The density of states near the Fermi level and substitution energy of copper-doped crystals

For this exercise, the density of states near the Fermi level and substitution energy of 10 copper-doped crystals were calculated with LDA, using VASP, and collected in the table below.

| crystal | crystal structure | defect | DOS within 0.4 eV of the Fermi level (states/eV per atom) | substitution energy (eV) |
|---|---|---|---|---|
| Al4Ni2AgRu | P4/mmm | Cu-doped, cell of 32 atoms | 0.43 | -0.63 |
| FeNiPt2 | P4/mmm | Cu-doped, cell of 32 atoms | 1.08 | 0.17 |
| Ni | fcc | Cu-doped, cell of 27 atoms | 1.53 | 0.17 |
| LiAg7 | Fm-3m | Cu-doped, cell of 32 atoms | 0.28 | 0.26 |
| CoO | R-3m | Cu-doped, cell of 28 atoms | 0.91 | 0.54 |
| CoSi2 | fluorite | Cu-doped, cell of 24 atoms | 0.26 | 1.54 |
| TiCoNiSi6 | I4mm | Cu-doped, cell of 36 atoms | 0.30 | 1.57 |
| CoPdIr2Si8 | Cmmm | Cu-doped, cell of 24 atoms | 0.23 | 1.91 |
| CoNi3Si8 | Pmmm | Cu-doped, cell of 24 atoms | 0.25 | 2.06 |
| Mg2PtSi | P6_3/mmc | Cu-doped, cell of 32 atoms | 0.25 | 2.58 |

As a rule, though not without exceptions, the crystals with the higher density of states near the Fermi level were those with the lower substitution energy. This did not hold for Cu-doped FeNiPt2 and Cu-doped Al4Ni2AgRu. Although the density of states near the Fermi level was higher for Cu-doped FeNiPt2 (1.08 states/eV per atom) than for Cu-doped Al4Ni2AgRu (0.43 states/eV per atom), the substitution energy of Cu-doped FeNiPt2 (0.17 eV) was higher than that of Cu-doped Al4Ni2AgRu (-0.63 eV).

We treated the defects as neutral and referred their energies to the pure elements as the source and sink of atoms.